What follows is a table of mean nearest-neighbour distance, maximum atomic spin moment and density for 7 crystals of space group I4/mmm that contain oxygen, all of it calculated with PBE in GPAW.

| crystal | mean nearest-neighbour distance (Å) | max. spin moment of an atom (μB) | density (g/cm³) |
|---|---|---|---|
| Fe2O3 | 1.91 | 3.9 | 3.56 |
| Sr2MnO4 | 2.10 | 2.6 | 5.27 |
| VO | 2.14 | 2.0 | 5.65 |
| Sr2CrO4 | 2.11 | 1.8 | 5.23 |
| La2CoO4 | 2.15 | 1.4 | 7.06 |
| Ce2TeO2 | 2.58 | 0.9 | 6.92 |
| Sr2VO4 | 2.11 | 0.8 | 5.12 |

The mean nearest-neighbour distances range from 1.91 Å for Fe2O3 up to 2.58 Å for Ce2TeO2. I see a general tendency for the mean nearest-neighbour distance to be larger when the density is higher. It is a tendency, not a law. The tendency does not hold for Sr2MnO4 compared with Sr2VO4. Although the density of Sr2MnO4 is higher (5.27 g/cm³ against 5.12 g/cm³), its mean nearest-neighbour distance, 2.10 Å, is smaller than the 2.11 Å of Sr2VO4.